# Table of density and volume per atom for crystals that contain scandium

Values of density and volume per atom for 9 crystals that contain scandium are given below. They were computed with VASP using PBE. Mean atomic masses are obtained from the formulas and are independent of the calculations. PBE usually gives volumes slightly larger than measured, and therefore densities slightly too low.

| crystal | structure | density (g/cm³) | mean atomic mass (u) | volume per atom (Å³) |
|---|---|---|---|---|
| ScBiTe3 | P4mm | 6.1 | 127.35 | 34.6 |
| BaSc4 | Pm-3m | 3.2 | 63.43 | 33.4 |
| CaMgSc3 | cubic perovskite | 2.1 | 39.85 | 31.3 |
| ScAl3As4 | I-42m | 3.6 | 53.20 | 24.7 |
| Li3ScPb2 | P6/mmm | 6.1 | 80.03 | 21.8 |
| Sc2GaP3 | P4/mmm | 3.3 | 42.09 | 21.1 |
| ScAg | CsCl type | 6.2 | 76.41 | 20.3 |
| Sc3Fe | Cu3Au type | 4.1 | 47.68 | 19.4 |
| Sc2SiF2 | P-3m1 | 3.3 | 31.20 | 15.6 |

Crystals with a higher mean atomic mass tend to have a higher density. BaSc4 departs from the tendency relative to Sc3Fe: mean atomic mass 63.43 u against 47.68 u, density 3.2 g/cm³ against 4.1 g/cm³. Its density is thus lower although its mean atomic mass is higher. Volume per atom: 33.4 Å³ for BaSc4, 19.4 Å³ for Sc3Fe. This difference outweighs the heavier atoms of BaSc4, which is therefore the less dense crystal. Density: maximum 6.2 g/cm³ for ScAg, minimum 2.1 g/cm³ for CaMgSc3.